Here we look at 7 films that contain cobalt. Their density of states near the Fermi level and net spin moment per atom were calculated with rSCAN, using GPAW, and are collected in the table. The crystal structures used here had been relaxed beforehand with PBEsol.

<table>
<tr><th>crystal</th><th>crystal structure</th><th>film</th><th>DOS within 0.2 eV of the Fermi level (states/eV per atom)</th><th>net moment per atom (μB)</th></tr>
<tr><td>FeCo3(001)</td><td>–</td><td>8 Å, Fe at the surface</td><td>0.767</td><td>2.03</td></tr>
<tr><td>Co3Se4(001)</td><td>C2/m</td><td>5.3 Å</td><td>0.698</td><td>0.36</td></tr>
<tr><td>BeCo(110)</td><td>CsCl type</td><td>7.3 Å</td><td>0.752</td><td>0.46</td></tr>
<tr><td>Fe2CoPt(110)</td><td>Pmmm</td><td>4.2 Å</td><td>0.769</td><td>2.12</td></tr>
<tr><td>MnCo3(001)</td><td>–</td><td>8 Å, Mn at the surface</td><td>0.997</td><td>2.23</td></tr>
<tr><td>Co3Cu(001)</td><td>–</td><td>8 Å, Cu at the surface</td><td>0.868</td><td>1.36</td></tr>
<tr><td>MnGaCo2(110)</td><td>Heusler</td><td>8.0 Å</td><td>0.755</td><td>1.34</td></tr>
</table>

Looking down the density of states near the Fermi level column, the largest value belongs to MnCo3(001) (0.997 states/eV per atom) and the smallest to Co3Se4(001) (0.698 states/eV per atom). If we order the crystals by net spin moment per atom, the density of states near the Fermi level mostly increases along the list as well. Not every pair follows this. Although FeCo3(001) has a larger net spin moment per atom than Co3Cu(001) (2.03 μB against 1.36 μB), its density of states near the Fermi level is lower (0.767 states/eV per atom against 0.868 states/eV per atom).